# On the band gaps of crystals of space group Pmn2_1 that contain oxygen

In the table that follows, 7 crystals of space group Pmn2_1 that contain oxygen are listed together with their band gaps. These values were not measured but calculated, with HSE06 in the unnamed plane-wave code. The atomic positions and cells had been relaxed with r2SCAN before the present calculations were made. Unlike the other columns, the mean atomic mass was not calculated but taken from the chemical formula.

| crystal | band gap (eV) | mean atomic mass (u) |
|---|---|---|
| TiGeO4 | 3.3 | 31 |
| Li3TaO4 | 7.0 | 33 |
| TiV2WO10 | 2.6 | 35 |
| ZrGeO4 | 3.8 | 38 |
| HgSO4 | 3.2 | 49 |
| ZnCdO2 | 1.6 | 52 |
| HfGeO4 | 4.0 | 53 |

The largest band gap in the table was that of Li3TaO4, 7.0 eV, and the smallest was that of ZnCdO2, 1.6 eV. In this table, knowing the mean atomic mass of a crystal said little about its band gap. The band gap increased step by step along the series TiGeO4 3.3 eV, ZrGeO4 3.8 eV, HfGeO4 4.0 eV, in which one element moved down its group and nothing else changed.